**Crystals of four elements and their transverse speed of sound and elastic constant C13**

The table lists the transverse speed of sound and elastic constant C13 of 8 crystals of four elements, calculated with PET-OMAD-S in UPET.

| crystal | transverse speed of sound (km/s) | C13 (GPa) |
|---|---|---|
| Mg2AlAgTe4 (I-42m) | 1.79 | 33.38 |
| In8As4PN3 (R3m) | 2.03 | 48.20 |
| Ta2Nb2BC (P-3m1) | 2.68 | 119.27 |
| Hf2Nb2CN3 (P4mm) | 3.77 | 92.43 |
| Zr3Hf2NbN6 (P3m1) | 3.83 | 136.78 |
| Zr2Hf2Ti3N7 (R3m) | 4.08 | 182.67 |
| Mg6WSO12 (R-3) | 4.13 | 100.69 |
| Zr3VC2N2 (R3m) | 4.65 | 161.31 |

The transverse speed of sound ranges from 1.79 km/s for Mg2AlAgTe4 to 4.65 km/s for Zr3VC2N2. Transverse speed of sound and elastic constant C13 are positively correlated in this set: crystals whose transverse speed of sound is higher mostly have a higher elastic constant C13. Mg6WSO12 and Zr3Hf2NbN6 run counter to this tendency. With 4.13 km/s, Mg6WSO12 has a higher transverse speed of sound than Zr3Hf2NbN6 with 3.83 km/s, but a lower elastic constant C13: 100.69 GPa compared with 136.78 GPa. The 3 crystals that contain zirconium have a mean transverse speed of sound of 4.19 km/s, compared with 2.88 km/s for the others.